**Values of maximum gap near the Fermi level, maximum shift of a host atom and outward shift of the neighbours for point defects in crystals that contain bismuth**

In the following table, 10 point defects in crystals that contain bismuth are compared by their maximum gap near the Fermi level, maximum shift of a host atom and outward shift of the neighbours, as calculated with PBE+D3(BJ) in Quantum ESPRESSO 7.5.

<table>
<tr><th>crystal</th><th>crystal structure</th><th>defect</th><th>max. gap near the Fermi level (eV)</th><th>max. shift of a host atom (Å)</th><th>mean outward shift of neighbours (Å)</th></tr>
<tr><td>Bi4Te3S3</td><td>R3m</td><td>Bi-on-Te antisite (site 1 of 3), cell of 30 atoms</td><td>0.2</td><td>0.118</td><td>−0.06</td></tr>
<tr><td>BiI</td><td>C2/m</td><td>I vacancy (site 2 of 2), cell of 23 atoms</td><td>0.2</td><td>0.394</td><td>−0.33</td></tr>
<tr><td>BiSb3Te6</td><td>R3m</td><td>Te vacancy (site 2 of 6), cell of 29 atoms</td><td>0.2</td><td>0.166</td><td>−0.16</td></tr>
<tr><td>BiSbTe3</td><td>R-3m</td><td>Bi vacancy, cell of 29 atoms</td><td>0.3</td><td>0.452</td><td>−0.01</td></tr>
<tr><td>BiTe</td><td>P-3m1</td><td>Bi vacancy (site 1 of 3), cell of 35 atoms</td><td>0.3</td><td>0.212</td><td>−0.04</td></tr>
<tr><td>Bi3SbTe6</td><td>R3m</td><td>Te vacancy (site 4 of 6), cell of 29 atoms</td><td>0.4</td><td>0.242</td><td>−0.22</td></tr>
<tr><td>CuBiSCl2</td><td>Cmcm</td><td>Bi-on-S antisite, cell of 30 atoms</td><td>0.4</td><td>0.812</td><td>0.35</td></tr>
<tr><td>PbBi4Te7</td><td>P-3m1</td><td>Te vacancy (site 3 of 4), cell of 35 atoms</td><td>0.4</td><td>0.219</td><td>−0.21</td></tr>
<tr><td>BiSeBr</td><td>Pnma</td><td>Bi vacancy, cell of 23 atoms</td><td>0.8</td><td>1.898</td><td>−0.35</td></tr>
<tr><td>BiSCl</td><td>Pnma</td><td>S vacancy, cell of 23 atoms</td><td>1.5</td><td>0.492</td><td>−0.21</td></tr>
</table>

Values of the outward shift of the neighbours extend from 0.35 Å in the case of the Bi-on-S antisite in CuBiSCl2 to −0.35 Å in the case of the Bi vacancy in BiSeBr. For the crystals listed, the outward shift of the neighbours varies without any clear dependence on the maximum gap near the Fermi level.